The table covers 9 films that contain gallium. Its columns give the mean nearest-neighbour distance and band gap, computed with PBEsol in VASP.

| crystal | crystal structure | film | mean nearest-neighbour distance (Å) | band gap (eV) |
|---|---|---|---|---|
| AlGa2SbAs2(100) | I-4m2 | 6.2 Å | 2.491 | 0.0 |
| AlGaInSb3(010) | Cm | 19.9 Å | 2.676 | 0.5 |
| GaIn2AsP2(010) | Imm2 | 18.4 Å | 2.437 | 0.8 |
| Ga3SbAsP(010) | Imm2 | 4.1 Å | 2.391 | 0.8 |
| GaBP2(11-20) | P3m1 | 7.0 Å | 2.028 | 0.9 |
| Al2Ga3Sb5(11-20) | R3m | 4.3 Å | 2.613 | 1.1 |
| AlGaIn3P5(11-20) | R3m | 4.0 Å | 2.374 | 1.8 |
| GaBN2(11-20) | P3m1 | 7.2 Å | 1.603 | 2.1 |
| AlGa2N3(010) | Imm2 | 18.9 Å | 1.896 | 2.1 |

- Of all the crystals here, AlGaInSb3(010) has the largest mean nearest-neighbour distance: 2.676 Å. At the other end sits GaBN2(11-20), with 1.603 Å.
- Crystals with a larger band gap tend to have a smaller mean nearest-neighbour distance. The rule is not strict.
- Compare Al2Ga3Sb5(11-20) and Ga3SbAsP(010). Al2Ga3Sb5(11-20) has the larger band gap, 1.1 eV against 0.8 eV. But its mean nearest-neighbour distance, 2.613 Å, is larger than the 2.391 Å of Ga3SbAsP(010).